In this section we turn to 11 films that contain antimony, whose minimum direct gap, electron affinity, mean nearest-neighbour distance and ionisation energy were calculated with PBEsol using GPAW 26.7.0 and are set out in the table below.

| crystal | crystal structure | film | minimum direct gap (eV) | electron affinity (eV) | mean nearest-neighbour distance (Å) | ionisation energy (eV) |
|---|---|---|---|---|---|---|
| AlInSbAs(11-20) | P3m1 | 4.3 Å | 1.7 | 3.73 | 2.511 | 5.39 |
| ZnAlSbTe(11-20) | R3m | 8.7 Å | 1.6 | 3.89 | 2.613 | 5.05 |
| GaIn2SbAs2(11-20) | P3m1 | 4.3 Å | 1.5 | 3.74 | 2.544 | 5.09 |
| AlIn2SbAs2(11-20) | P3m1 | 8.6 Å | 1.1 | 4.02 | 2.579 | 4.90 |
| InSb(11-20) | wurtzite | 6.9 Å | 1.0 | 4.30 | 2.804 | 4.95 |
| Al2GaSb2As(100) | Imm2 | 8.5 Å | 1.0 | 4.18 | 2.519 | 4.97 |
| LiSbTe2(100) | P-42_1m | 7.3 Å | 0.9 | 4.25 | 2.743 | 5.07 |
| Ga3SbAs2(010) | Cc | 10.7 Å | 0.8 | 4.00 | 2.469 | 4.77 |
| CaCd2Sb2(10-11) | P-3m1 | 7.1 Å | 0.8 | 3.76 | 2.843 | 4.57 |
| B2SbAs(11-20) | R3m | 8.9 Å | 0.5 | 4.71 | 2.089 | 4.91 |
| SrCdSbF(100) | P4/nmm | 4.4 Å | 0.4 | 3.25 | 2.566 | 3.65 |

Comparing the minimum direct gap with the ionisation energy, one finds that the two mostly rise together, a larger minimum direct gap going with a higher ionisation energy in most of the table. The tendency does not hold everywhere. Compared with LiSbTe2(100), AlIn2SbAs2(11-20) has the larger minimum direct gap (1.1 eV against 0.9 eV) but an ionisation energy that is lower, 4.90 eV against 5.07 eV. Among these crystals the ionisation energy is highest for AlInSbAs(11-20), at 5.39 eV, and lowest for SrCdSbF(100), at 3.65 eV.